Calculated band gaps for 6 crystals of space group Pm are given in the table. The calculations used PBE as implemented in GPAW. Structural relaxation was carried out separately, with PBEsol, prior to these calculations. The mean atomic mass follows from the formula alone and was not calculated.

```
crystal     mean atomic mass (u)  band gap (eV)
GaIn2TlSb4                 123.8          0.000
Mg2ZnCdSe4                  67.8          1.429
Hf3SiGe2N8                  58.6          1.891
CdPbSe2O6                   57.4          2.911
Ni6PdIrSi8                  54.7          0.000
Si2GeC                      35.2          0.000
```

Comparing the mean atomic mass with the band gap across the table, no consistent relation emerges.

One should expect PBE band gaps to come out smaller than measured band gaps.